**Minimum optical phonon frequency and density of crystals of two elements**

Using the unnamed code with HSE06+D3(BJ), the minimum optical phonon frequency and density were calculated for 9 crystals of two elements. The table below shows what came out.

| crystal | structure | min. optical phonon at Γ (cm⁻¹) | density (g/cm³) |
|---|---|---|---|
| HgSe | P3_221 | 28.6 | 9.320 |
| In2O3 | Cmc2_1 | 54.9 | 7.612 |
| TeO2 | Aea2 | -35.1 | 6.405 |
| In2Se3 | Cmc2_1 | 34.6 | 5.961 |
| GaSe | C2/m | 54.1 | 5.240 |
| ZrS3 | P2_1/m | 86.6 | 3.938 |
| V2O5 | P2_1/m | 93.8 | 3.878 |
| C5F4 | P2_1/c | 19.1 | 1.963 |
| HC2 | P2_1/c | 34.9 | 1.460 |

It is natural to ask whether the minimum optical phonon frequency and the density are linked. For the crystals in this table, there is no clear sign that they are. Of all the crystals in the table, V2O5 has the highest minimum optical phonon frequency, at 93.8 cm⁻¹, and TeO2 has the lowest minimum optical phonon frequency, at -35.1 cm⁻¹. For In2Se3 the minimum optical phonon frequency is 34.6 cm⁻¹, and for HC2 it is 34.9 cm⁻¹, which is very close. The density of the two is not close at all: 5.961 g/cm³ compared with 1.460 g/cm³. In this table, a negative phonon frequency is how an imaginary frequency is written. An imaginary frequency tells us that the structure is not stable in this form.